The following table gives the volume per atom, Fermi velocity and density of states near the Fermi level of 10 crystals that contain niobium. Every value in it was calculated with SCAN in VASP 6.6.1.

| crystal | structure | volume per atom (Å³) | mean Fermi velocity (×10⁵ m/s) | DOS within 0.2 eV of the Fermi level (states/eV per atom) |
|---|---|---|---|---|
| NbAs | rock salt | 18.1 | 5.80 | 0.848 |
| NbP | rock salt | 16.3 | 7.25 | 0.707 |
| NbMo | Cmmm | 16.7 | 7.80 | 0.599 |
| NbOF2 | P4/mmm | 16.4 | 4.00 | 0.512 |
| NbAs | NiAs type | 17.7 | 2.70 | 0.446 |
| TiNbGa2 | Pmmm | 15.8 | 5.17 | 0.442 |
| Nb2CN | P4/mmm | 11.2 | 7.93 | 0.438 |
| NbW2 | I4/mmm | 16.3 | 8.36 | 0.382 |
| HfNbCN | P4/mmm | 11.3 | 8.20 | 0.344 |
| NbB2 | P6/mmm | 9.2 | 8.59 | 0.329 |

If we sort the table by Fermi velocity, NbAs (NiAs type) comes at one end with 2.70 ×10⁵ m/s and NbB2 at the other with 8.59 ×10⁵ m/s. On the whole, crystals with a larger volume per atom have a lower Fermi velocity, though the rule is not strict. Not every pair fits. For NbMo and TiNbGa2 the volume per atom is 16.7 Å³ and 15.8 Å³, the Fermi velocity 7.80 ×10⁵ m/s and 5.17 ×10⁵ m/s, so NbMo has the higher Fermi velocity in spite of its larger volume per atom. NbP and NbOF2 have nearly the same volume per atom (16.3 Å³ and 16.4 Å³), but their Fermi velocity differs clearly: 7.25 ×10⁵ m/s against 4.00 ×10⁵ m/s.